**Calculated maximum atomic spin moment, change in volume per atom and gap between filled and empty levels of point defects in crystals that contain strontium**

For 6 point defects in crystals that contain strontium, the maximum atomic spin moment, change in volume per atom and gap between filled and empty levels were calculated with HISS using the unnamed plane-wave code, and the results are collected in the following table.

| crystal | crystal structure | defect | max. spin moment of an atom (μB) | change in volume (%) | gap between filled and empty levels (eV) |
|---|---|---|---|---|---|
| Sr3V2O8 | R-3m | P-doped, cell of 52 atoms | 0.4 | 4.1 | 2.3 |
| SrTiO3 | I4/mcm | Re-doped, cell of 40 atoms | 1.7 | 0.8 | 2.2 |
| SrZrO3 | Pnma | 8.33% P | 0.5 | 7.9 | 2.0 |
| SrWO4 | I4_1/a | K-doped, cell of 24 atoms | 0.4 | 2.5 | 0.6 |
| SrAgBiSe3 | P2_1/m | Sn-doped, cell of 24 atoms | 0.2 | -0.6 | 0.4 |
| SrHfO3 | I4/mcm | K-doped, cell of 30 atoms | 0.1 | 0.9 | 0.0 |

The maximum atomic spin moment and the gap between filled and empty levels broadly rise together. Where the maximum atomic spin moment is larger, the gap between filled and empty levels is usually larger too. Comparing SrZrO3 with 8.33% P with P-doped Sr3V2O8 shows a departure from the tendency: SrZrO3 with 8.33% P has the larger maximum atomic spin moment (0.5 μB versus 0.4 μB) but the smaller gap between filled and empty levels (2.0 eV versus 2.3 eV). Among all entries, the largest maximum atomic spin moment is found for Re-doped SrTiO3 and the smallest maximum atomic spin moment for K-doped SrHfO3, with values of 1.7 μB and 0.1 μB respectively.